The table lists the Fermi velocity and density of states near the Fermi level of 6 crystals of space group C222, calculated with r2SCAN in GPAW. The mean atomic mass is not a calculated result. It follows from the formula.

\begin{tabular}{lrrr}
\hline
crystal & mean Fermi velocity (×10⁵ m/s) & mean atomic mass (u) & DOS within 0.2 eV of the Fermi level (states/eV per atom) \\
\hline
InAlSb2 & 10.6 & 96.3 & 0.4 \\
InBSb2 & 8.0 & 92.3 & 0.4 \\
InPd2Ge & 6.1 & 100.1 & 0.5 \\
V2H & 3.5 & 34.3 & 0.6 \\
V2O & 2.0 & 39.3 & 0.8 \\
V2Cl & 2.5 & 45.8 & 0.9 \\
\hline
\end{tabular}

The extremes of Fermi velocity are InAlSb2 with 10.6 ×10⁵ m/s and V2O with 2.0 ×10⁵ m/s. Where the Fermi velocity is higher, the density of states near the Fermi level is mostly lower.

V2Cl and V2O go against this: V2Cl has the higher Fermi velocity (2.5 ×10⁵ m/s against 2.0 ×10⁵ m/s), yet its density of states near the Fermi level is higher (0.9 states/eV per atom against 0.8 states/eV per atom). For the 3 crystals that contain indium, the mean Fermi velocity is 8.2 ×10⁵ m/s. The remaining crystals give 2.7 ×10⁵ m/s.